**Calculated volume per atom, shear modulus and bulk modulus for crystals of space group P4/mmm**

For this table we calculated the volume per atom, shear modulus and bulk modulus of 16 crystals of space group P4/mmm, using SevenNet-0 as implemented in SevenNet.

```
crystal	volume per atom (Å³)	shear modulus (GPa)	bulk modulus (GPa)
Ni2Ru3	12.77	41.69	250.9
Ni2Cu2N	10.67	52.72	215.0
HfVB2	12.30	96.10	207.2
YGaN2	12.66	97.75	196.8
CaSn2PbO6	13.71	79.97	152.1
GdYN2	15.24	84.60	147.9
Sr2ScNbO6	13.78	77.27	145.5
LaTiSeO2	16.56	44.72	141.5
Ba3TaSn2O9	14.82	74.84	113.0
Y2PS	22.03	40.33	90.4
SrCaF4	15.40	32.60	71.1
PbSnS2	25.96	21.38	51.5
Cs2HgPbBr6	40.08	7.67	21.4
K6IBrO2	30.20	12.93	19.8
SrCa6Pb	39.06	6.18	17.7
K4HBr3	35.03	8.69	13.1
```

The largest volume per atom in this set belongs to Cs2HgPbBr6 (40.08 Å³). The smallest belongs to Ni2Cu2N (10.67 Å³). Looking at bulk modulus and volume per atom side by side, most crystals with a higher bulk modulus show a smaller volume per atom.

The trend does not hold for Ni2Ru3 and HfVB2. Ni2Ru3 has a higher bulk modulus than HfVB2 (250.9 GPa and 207.2 GPa). Its volume per atom of 12.77 Å³ is still larger than the 12.30 Å³ of HfVB2. Averaged over the 3 crystals that contain bromine, the volume per atom is 35.10 Å³. For the remaining crystals it is 17.30 Å³.